The table lists the shear modulus and Poisson's ratio of 7 crystals of space group Pm-3m, calculated with PBE in the unnamed plane-wave code. Unlike the other columns, the mean atomic mass follows directly from each formula.

| crystal | mean atomic mass (u) | shear modulus (GPa) | Poisson's ratio |
|---|---|---|---|
| MgZn3Se4 | 67.04 | 34 | 0.284 |
| Sn4As3P | 91.32 | 35 | 0.277 |
| Lu3PbS4 | 107.54 | 37 | 0.302 |
| ZnCd3O4 | 58.33 | 46 | 0.343 |
| LuSc3S4 | 54.76 | 53 | 0.275 |
| SrEu3O4 | 75.94 | 62 | 0.227 |
| Al8Fe4Co3Ni | 42.17 | 121 | 0.222 |

Where the shear modulus is higher, the Poisson's ratio is mostly lower. The tendency does not hold for ZnCd3O4 and MgZn3Se4. Although the shear modulus of ZnCd3O4, 46 GPa, is higher than that of MgZn3Se4, 34 GPa, its Poisson's ratio of 0.343 is higher than the 0.284 of MgZn3Se4. At 0.343, the Poisson's ratio of ZnCd3O4 is the highest in the table. The lowest is that of Al8Fe4Co3Ni, at 0.222.